## Crystals of space group P422 that contain oxygen: maximum zone-centre phonon frequency without LO shift, lattice parameter c and volume per atom

6 crystals of space group P422 that contain oxygen with their maximum zone-centre phonon frequency without LO shift, lattice parameter c and volume per atom, calculated with PET-OMat-S in UPET.

```json
[
  {"crystal": "ZrHfSn2O8", "max. phonon at Γ, no LO shift (cm⁻¹)": 704, "c (Å)": 5.076, "volume per atom (Å³)": 11.499},
  {"crystal": "ZrHfV2O8", "max. phonon at Γ, no LO shift (cm⁻¹)": 727, "c (Å)": 4.885, "volume per atom (Å³)": 10.636},
  {"crystal": "ZrHfGe2O8", "max. phonon at Γ, no LO shift (cm⁻¹)": 762, "c (Å)": 4.732, "volume per atom (Å³)": 10.502},
  {"crystal": "HfTi2NbO8", "max. phonon at Γ, no LO shift (cm⁻¹)": 693, "c (Å)": 4.890, "volume per atom (Å³)": 10.497},
  {"crystal": "HfTi2VO8", "max. phonon at Γ, no LO shift (cm⁻¹)": 748, "c (Å)": 4.854, "volume per atom (Å³)": 10.111},
  {"crystal": "HfTi2RuO8", "max. phonon at Γ, no LO shift (cm⁻¹)": 694, "c (Å)": 4.898, "volume per atom (Å³)": 10.073}
]
```

Where lattice parameter c is larger, maximum zone-centre phonon frequency without LO shift is mostly lower. For ZrHfSn2O8 the lattice parameter c is larger than for HfTi2NbO8 (5.076 Å, 4.890 Å), but the maximum zone-centre phonon frequency without LO shift is higher (704 cm⁻¹, 693 cm⁻¹). ZrHfSn2O8 tops the table in lattice parameter c with 5.076 Å, and ZrHfGe2O8 comes last with 4.732 Å.